# Substitution energy and distance to the site's neighbours of point defects in crystals that contain cobalt

For 7 point defects in crystals that contain cobalt, the substitution energy and distance to the site's neighbours were calculated with BEEF-vdW using VASP. The values are given below.

| crystal | crystal structure | defect | substitution energy (eV) | mean distance to neighbours (Å) |
|---|---|---|---|---|
| Co5NiS8 | F-43m | Au-doped, cell of 56 atoms | 1.3 | 2.3895 |
| CoSi2 | fluorite | Mg-doped, cell of 24 atoms | 1.3 | 2.4354 |
| AlCo | CsCl type | Zn-doped, cell of 32 atoms | 1.1 | 2.4941 |
| MnAlCo2 | Heusler | Ir-doped, cell of 32 atoms | −0.5 | 2.5424 |
| NbAlCo2 | Heusler | Fe-doped, cell of 32 atoms | 0.2 | 2.5756 |
| AlCo2Si2 | P-3m1 | Ga-doped, cell of 45 atoms | 0.6 | 2.6119 |
| V3Co | Pm-3n | Pt-doped, cell of 32 atoms | −0.8 | 2.6651 |

The smallest distance to the site's neighbours is obtained for Au-doped Co5NiS8 (2.3895 Å) and the largest distance to the site's neighbours for Pt-doped V3Co (2.6651 Å). Where a crystal has a higher substitution energy than another, its distance to the site's neighbours is in most cases smaller. A counterexample is given by Ga-doped AlCo2Si2 and Ir-doped MnAlCo2. Although Ga-doped AlCo2Si2 has the higher substitution energy (0.6 eV against −0.5 eV), a larger distance to the site's neighbours is obtained for it (2.6119 Å against 2.5424 Å).

The defect energies refer to neutral defects, with atoms exchanged with the pure elements.